Results for films with (110) faces that contain nitrogen: minimum direct gap and ionisation energy

This table gives computed minimum direct gap and ionisation energy for 10 films with (110) faces that contain nitrogen. The calculations used PBEsol as implemented in GPAW 26.7.0. The geometries come from an earlier relaxation with PBE.

```
crystal         crystal structure    film  minimum direct gap (eV)  ionisation energy (eV)
YScInN3(110)                 I4mm   9.5 Å                    0.706                   3.804
Al2Ga2PN3(110)               Fmm2  11.9 Å                    1.028                   4.537
YN(110)                 rock salt   6.9 Å                    1.030                   2.924
ScAlN2(110)                P4/mmm   8.7 Å                    1.318                   3.738
MgHfN2(110)                 I-42d   8.6 Å                    1.359                   3.998
GaN(110)              zinc blende  11.2 Å                    1.494                   5.830
NbNO(110)                  I4_1md   7.0 Å                    1.813                   6.350
LiNO2(110)                   Imm2  13.9 Å                    2.031                   6.000
BN(110)               zinc blende   9.0 Å                    2.619                   6.698
LiSi2N3(110)               Cmc2_1   4.6 Å                    3.448                   5.236
```

A higher ionisation energy usually goes with a larger minimum direct gap in this set. NbNO(110) and LiSi2N3(110) run against this trend. NbNO(110) has the higher ionisation energy (6.350 eV against 5.236 eV). Yet its minimum direct gap is smaller (1.813 eV against 3.448 eV).